### Gap between filled and empty levels, defect formation energy and maximum shift of a host atom for a set of point defects in crystals that contain titanium

Table entries give the gap between filled and empty levels, defect formation energy and maximum shift of a host atom for 7 point defects in crystals that contain titanium. These values come from LDA calculations carried out in CP2K.

```
crystal    crystal structure                                             defect  gap between filled and empty levels (eV)  defect formation energy (eV)  max. shift of a host atom (Å)
TiSi2O6                 C222                       Si vacancy, cell of 35 atoms                                     2.657                        13.190                          1.194
TiSnSeS3                P3m1                       Se vacancy, cell of 23 atoms                                     0.000                         1.099                          0.461
TiO2                P4_2/mnm                   H interstitial, cell of 25 atoms                                     0.000                        -0.155                          0.291
TiSiO4                 F-43m                Si-on-Ti antisite, cell of 24 atoms                                     3.702                         1.263                          0.149
TiGe2SnO8               Cmmm                Sn-on-Ge antisite, cell of 24 atoms                                     1.789                         0.605                          0.143
TiSnS4                  P3m1                 S-on-Sn antisite, cell of 24 atoms                                     0.323                         1.844                          0.134
TiSnSe2S2               P3m1  S-on-Se antisite (next to 3 Ti), cell of 24 atoms                                     0.000                        -0.397                          0.042
```

The defect formation energy ranges from -0.397 eV for the S-on-Se antisite in TiSnSe2S2 to 13.190 eV for the Si vacancy in TiSi2O6. Where the gap between filled and empty levels is larger, the defect formation energy is mostly higher too. The tendency does not hold for the Si-on-Ti antisite in TiSiO4 and the Si vacancy in TiSi2O6. Of the two, the Si-on-Ti antisite in TiSiO4 has the larger gap between filled and empty levels, at 3.702 eV compared with 2.657 eV. Its defect formation energy, however, is lower: 1.263 eV compared with 13.190 eV. Only neutral defects are considered. The energies assume that atoms are exchanged with the pure elements.